The table below lists the calculated density and mean nearest-neighbour distance of 8 crystals of space group P3m1. All values were obtained with PBE+D3 in CP2K.

<table>
<tr><th>crystal</th><th>density (g/cm³)</th><th>mean nearest-neighbour distance (Å)</th></tr>
<tr><td>Si9Ge2C</td><td>2.953</td><td>2.260</td></tr>
<tr><td>AlIn2Sb2As</td><td>5.041</td><td>2.683</td></tr>
<tr><td>Ga2TeSe</td><td>5.079</td><td>2.522</td></tr>
<tr><td>LiGaInCuO4</td><td>5.257</td><td>1.891</td></tr>
<tr><td>In4Te2SeS</td><td>5.258</td><td>2.737</td></tr>
<tr><td>In2AsN</td><td>5.997</td><td>2.319</td></tr>
<tr><td>HgCdTe2</td><td>6.675</td><td>2.839</td></tr>
<tr><td>LaLuO3</td><td>8.199</td><td>2.288</td></tr>
</table>

- Across these crystals, knowing the mean nearest-neighbour distance says little about the density.
- The density ranges from 2.953 g/cm³ for Si9Ge2C up to 8.199 g/cm³ for LaLuO3.
- Si9Ge2C and LaLuO3 have nearly the same mean nearest-neighbour distance (2.260 Å and 2.288 Å), but their density differs clearly, at 2.953 g/cm³ and 8.199 g/cm³.